## Results for crystals that contain oxygen: band gap and formation energy

The band gap and formation energy shown here for 17 crystals that contain oxygen come from optB86b-vdW calculations run in VASP 6.6.1. Unlike the other columns, the mean atomic mass is simply worked out from each formula.

```
crystal            structure  mean atomic mass (u)  band gap (eV)  formation energy (eV/atom)
Ge2As2O               Cmc2_1                  62.2            0.4                     -0.3937
TcO2                I4_1/amd                  43.0            0.0                     -1.3471
Y3InO                  Pm-3m                  79.5            0.0                     -1.5772
TcO2                P4_2/mnm                  43.0            0.0                     -1.6241
TcO2                  P2_1/c                  43.0            0.0                     -1.6738
Ba2RuBO6               Fm-3m                  48.3            0.0                     -1.8684
Ga3In3WO12                R3                  48.9            2.1                     -1.9342
PbTiO3      cubic perovskite                  60.6            1.6                     -2.5514
TaVO5                 P2_1/m                  44.6            1.5                     -2.7137
Zr2SiGeO8               Cmm2                  34.3            2.5                     -2.8726
Ta2O5                   Cmmm                  63.1            2.2                     -3.0151
Ba2HfGeO6             P4/mmm                  62.2            1.5                     -3.0351
ZrNbO4                 P-4m2                  41.4            0.0                     -3.1222
YVO4                  I4_1/a                  34.0            2.7                     -3.2506
CaTiO3      cubic perovskite                  27.2            1.9                     -3.3504
YAlO3       cubic perovskite                  32.8            2.9                     -3.5056
LaAlO3      cubic perovskite                  42.8            3.6                     -3.6136
```

For the 3 crystals that contain technetium, the mean band gap comes to 0.0 eV. The remaining crystals average 1.6 eV. The band gap and the formation energy mostly move in opposite directions, so a larger band gap usually means a lower formation energy. Ga3In3WO12 and ZrNbO4 go against the trend. With 2.1 eV against 0.0 eV, Ga3In3WO12 has the larger band gap, yet its formation energy of -1.9342 eV/atom is higher than the -3.1222 eV/atom of ZrNbO4. Calculations like these don't show whether all of these crystals can actually be made, and some of them exist only on paper.